## Shear modulus, formation energy and Debye temperature of crystals that contain oxygen

The following table holds calculated shear modulus, formation energy and Debye temperature for 12 crystals that contain oxygen. We run all calculations with SevenNet-0 in SevenNet.

```
crystal	structure	shear modulus (GPa)	formation energy (eV/atom)	elastic Debye temperature (K)
YTaO4	I4_1md	61.3	-3.209	420.4
Sr2ScNbO6	P4/mmm	77.3	-3.066	547.4
LaSc2BiO6	P-3m1	51.9	-2.933	402.0
CaAl2SnO6	R-3	59.0	-2.629	543.8
LuAlGa2O6	R3	75.2	-2.575	501.5
Sr2ZrRuO6	C2/m	50.8	-2.534	419.5
Ba3NbSn2O9	P-3m1	69.7	-2.431	436.3
Zr2CO	R-3m	81.2	-1.767	491.1
Ga6BiPO14	R3m	40.5	-1.668	395.1
AlBi3O6	R3	15.9	-1.597	188.0
Ca8Bi3SbO2	Amm2	20.9	-1.560	229.9
SiSbAsO7	P6_3	28.9	-1.536	372.3
```

Most crystals that have a higher formation energy show a lower Debye temperature. Compare Zr2CO with LaSc2BiO6: Zr2CO has the higher formation energy, −1.767 eV/atom against −2.933 eV/atom, while its Debye temperature of 491.1 K is higher than the 402.0 K of LaSc2BiO6.